This page collects calculated net spin moment per atom and degree of spin polarisation near the Fermi level for 6 crystals of space group Pmm2. The calculations used LDA (VWN) in FLEUR MaX-R8.1. Before these calculations, all structures had been relaxed with PBE. The mean atomic mass is not a calculated result. It follows from the formula.

| crystal | net moment per atom (μB) | degree of spin polarisation (%) | mean atomic mass (u) |
|---|---|---|---|
| YHf2V | 0.28 | 18.2 | 124.21 |
| MnAuIr2 | 0.77 | 2.6 | 159.09 |
| MnCo2Au | 1.72 | 63.6 | 92.44 |
| MnFe2Au | 2.13 | 35.5 | 90.90 |
| FeNi6Pt | 0.86 | 70.8 | 75.39 |
| MnNi2Au | 1.15 | 42.8 | 92.32 |

Of all entries, FeNi6Pt has the highest degree of spin polarisation near the Fermi level, 70.8 %. MnAuIr2 has the lowest one, 2.6 %. On the whole, the mean atomic mass is lower in crystals whose degree of spin polarisation near the Fermi level is higher. MnCo2Au breaks the pattern when set beside MnFe2Au. Its degree of spin polarisation near the Fermi level is higher (63.6 % against 35.5 %). Its mean atomic mass, however, is higher (92.44 u against 90.90 u).